**Results for crystals of space group P-4m2: maximum zone-centre phonon frequency without LO shift, mean nearest-neighbour distance, density and minimum optical phonon frequency**

The values below are maximum zone-centre phonon frequency without LO shift, mean nearest-neighbour distance, density and minimum optical phonon frequency of 11 crystals of space group P-4m2, computed with PBE as implemented in VASP.

```
crystal	max. phonon at Γ, no LO shift (cm⁻¹)	mean nearest-neighbour distance (Å)	density (g/cm³)	min. optical phonon at Γ (cm⁻¹)
Cs2Sn2Br3Cl3	181.55	3.095	3.7	-99
Na2InAuP2	268.41	2.792	5.4	-91
Na2InAgP2	269.85	2.786	4.2	41
Al2GaBiSb4	303.14	2.751	5.1	26
Na2InCuP2	279.28	2.732	3.9	45
Zn2PCl	351.33	2.462	3.2	-139
GaBSb2	492.56	2.437	5.7	71
Cr2PCl	374.42	2.415	3.3	66
CdCuS2	276.16	2.359	4.6	73
Cu2SeO	428.98	2.104	5.9	125
GaSbN2	489.67	2.077	6.0	117
```

The highest density in the table belongs to GaSbN2 (6.0 g/cm³), the lowest to Zn2PCl (3.2 g/cm³). Crystals with a higher minimum optical phonon frequency mostly have a higher density as well, though not without exception. Against this tendency, Cr2PCl combines a higher minimum optical phonon frequency than Na2InAuP2 (66 cm⁻¹ against -91 cm⁻¹) with a density that is lower (3.3 g/cm³ against 5.4 g/cm³). Likewise, Na2InCuP2 has a higher minimum optical phonon frequency than Al2GaBiSb4, with 45 cm⁻¹ against 26 cm⁻¹, and yet the density of Na2InCuP2, at 3.9 g/cm³, is lower than the value of 5.1 g/cm³ for Al2GaBiSb4. The 3 crystals that contain chlorine have a mean density of 3.4 g/cm³, the others a mean of 5.1 g/cm³. Replacing one element by the next in its group raises the density at each step: Na2InCuP2 3.9 g/cm³, Na2InAgP2 4.2 g/cm³, Na2InAuP2 5.4 g/cm³.

In this table, imaginary phonon frequencies are listed as negative numbers. Any such entry shows that the structure is unstable in its current form.